Calculated density and volume per atom for crystals that contain tantalum

Using GPAW with PBE, I calculated the density and volume per atom of 13 crystals that contain tantalum, as listed below.

\begin{tabular}{lrrr}
\hline
crystal & structure & density (g/cm³) & volume per atom (Å³) \\
\hline
TaMn2 & P6\_3/mmc & 12.2 & 13.155 \\
Ta2WCN2 & Amm2 & 14.1 & 11.510 \\
Ti3Ta2VN6 & Amm2 & 9.0 & 9.864 \\
TaNbSb2 & Imm2 & 10.1 & 21.330 \\
Na2TaSbO6 & P2\_1/c & 6.2 & 11.918 \\
Ta3B2 & P4/mbm & 14.8 & 12.707 \\
TaMo3C4 & Pm-3m & 10.1 & 10.612 \\
TaRu3 & R-3m & 13.6 & 14.773 \\
ZrTa3C4 & Pm-3m & 12.2 & 11.592 \\
TaFePb2O6 & Fm-3m & 9.4 & 13.203 \\
Ta2Co21B6 & Fm-3m & 9.5 & 10.006 \\
TaP & NiAs type & 11.1 & 15.867 \\
HfTaSi4 & F222 & 8.5 & 15.426 \\
\hline
\end{tabular}

In this table the density and the volume per atom showed no clear relation. The density in g/cm³ equals 1.6605 times the mean atomic mass (in u) divided by the volume per atom (in Å³). The volume per atom ranged from 9.864 Å³ for Ti3Ta2VN6 up to 21.330 Å³ for TaNbSb2.